What follows is a table of 7 point defects in crystals that contain indium together with their change in volume per atom and distance to the site's neighbours. The values are not measured but calculated, using SevenNet-0 as implemented in SevenNet 0.13.0.

\begin{tabular}{lrrrr}
\hline
crystal & crystal structure & defect & change in volume (\%) & mean distance to neighbours (Å) \\
\hline
Ga2InAs3 & Pmm2 & 16.7\% C & -9.93 & 2.11 \\
InHg & R-3m & 25\% Zn & -4.13 & 3.09 \\
In & hcp & Sn-doped, cell of 36 atoms & 0.02 & 3.39 \\
In2O3 & Pbca & Sn-doped, cell of 40 atoms & 0.27 & 2.14 \\
InAlN2 & Cm & 12.5\% O & 0.33 & 2.13 \\
Sc3In2N5 & R-3m & 20\% C & 2.36 & 2.32 \\
In2Ge2O7 & C2/m & Bi-doped, cell of 33 atoms & 2.93 & 2.11 \\
\hline
\end{tabular}

As far as this set of crystals is concerned, the change in volume per atom gives no clear indication of the distance to the site's neighbours.